Computed density, mean nearest-neighbour distance and density of states near the Fermi level for crystals that contain palladium

We calculate density, mean nearest-neighbour distance and density of states near the Fermi level for 8 crystals that contain palladium with PBEsol, running VASP 6.6.1, and list the results below. The column of mean atomic mass comes from the chemical formula alone.

| crystal | structure | density (g/cm³) | mean nearest-neighbour distance (Å) | mean atomic mass (u) | DOS within 0.2 eV of the Fermi level (states/eV per atom) |
|---|---|---|---|---|---|
| Ta6AuPd | Pm-3 | 16.8 | 2.64 | 173.6 | 1.20 |
| AgPd2Sn2 | P3m1 | 9.7 | 2.69 | 111.6 | 0.33 |
| InPd2As | Pmn2_1 | 9.6 | 2.58 | 100.6 | 0.28 |
| NiAgPdSn | Amm2 | 10.5 | 2.65 | 97.9 | 0.47 |
| In3Ni2Pd | Cmmm | 8.8 | 2.64 | 94.7 | 0.49 |
| CoNi2Pd3 | Amm2 | 10.8 | 2.54 | 82.6 | 1.48 |
| Ti6PdIr | P-6m2 | 7.8 | 2.70 | 73.2 | 1.40 |
| LiPd | WC type | 7.0 | 2.61 | 56.7 | 0.32 |

The table shows the mean atomic mass mostly following the density: higher density, higher mean atomic mass. Not every pair follows the pattern. For CoNi2Pd3 and InPd2As, the densities are 10.8 g/cm³ and 9.6 g/cm³, so CoNi2Pd3 has the higher density, yet the mean atomic masses are 82.6 u and 100.6 u, and the mean atomic mass of CoNi2Pd3 is the lower one. The larger volume per atom explains why InPd2As is less dense than CoNi2Pd3 despite its heavier atoms. The volume per atom is 17.412 Å³ for InPd2As and 12.738 Å³ for CoNi2Pd3, and density equals mean atomic mass over volume per atom. For the density, Ta6AuPd leads the table with 16.8 g/cm³, and LiPd comes last with 7.0 g/cm³.